Listed below are 9 films with (110) faces with their band gap, ionisation energy and electron affinity. All values were computed with rSCAN using VASP. The geometries were taken from a prior relaxation with PBE.

| crystal | crystal structure | film | band gap (eV) | ionisation energy (eV) | electron affinity (eV) |
|---|---|---|---|---|---|
| AlSb(110) | zinc blende | 6.6 Å | 0.19 | 5.17 | 5.0 |
| Al5Sb2As3(110) | – | 10 Å, Sb at the surface | 0.53 | 5.02 | 4.5 |
| CdS(110) | zinc blende | 8.4 Å | 2.02 | 6.35 | 4.3 |
| PbS(110) | rock salt | 12.7 Å | 1.42 | 4.82 | 3.4 |
| Ba2Te3(110) | I4_1md | 4.7 Å | 1.54 | 4.50 | 3.0 |
| Na2Se(110) | antifluorite | 19.4 Å | 2.36 | 4.87 | 2.5 |
| Na2BrF(110) | P4/mmm | 5.6 Å | 5.49 | 7.33 | 1.8 |
| CsI(110) | CsCl type | 16.5 Å | 3.94 | 5.23 | 1.3 |
| LiBO2(110) | I-42d | 4.5 Å | 5.80 | 6.56 | 0.8 |

The table shows a broad inverse relation between band gap and electron affinity: a larger band gap usually accompanies a smaller electron affinity. Counter to this, CdS(110) combines a larger band gap than PbS(110) (2.02 eV against 1.42 eV) with a larger electron affinity (4.3 eV against 3.4 eV). LiBO2(110) has the largest band gap in the table, 5.80 eV. The smallest is that of AlSb(110), 0.19 eV.